For 9 crystals that contain nickel, the density and mean nearest-neighbour distance were calculated with MACE-MPA-0 using MACE, and the results are given below.

```
crystal      structure  density (g/cm³)  mean nearest-neighbour distance (Å)
CoNiSi4       I4_1/amd             4.84                                2.328
Fe2Co3Ni3         Fmmm             8.58                                2.501
NbMnNiIr          Pmm2            11.58                                2.636
Ti2Ni2Si3Ge         Pm             5.52                                2.396
MnFe4Ni3Pt2         Pm            10.99                                2.539
Ni3Au3Sn2         Amm2            12.65                                2.709
CoNiMo2           P3m1             9.50                                2.546
AlNi2As         Pmn2_1             6.73                                2.373
Mn2FeNi9          Cmmm             8.47                                2.493
```

Crystals with a larger mean nearest-neighbour distance mostly had a higher density as well. Ti2Ni2Si3Ge was an exception when compared with AlNi2As. Its mean nearest-neighbour distance was larger, 2.396 Å against 2.373 Å, and yet its density was lower, 5.52 g/cm³ against 6.73 g/cm³. Of all entries, the density of Ni3Au3Sn2 was highest (12.65 g/cm³), and that of CoNiSi4 was lowest (4.84 g/cm³). Averaged over the 3 crystals that contain manganese, the density was 10.35 g/cm³. For the remaining crystals the mean was 7.97 g/cm³.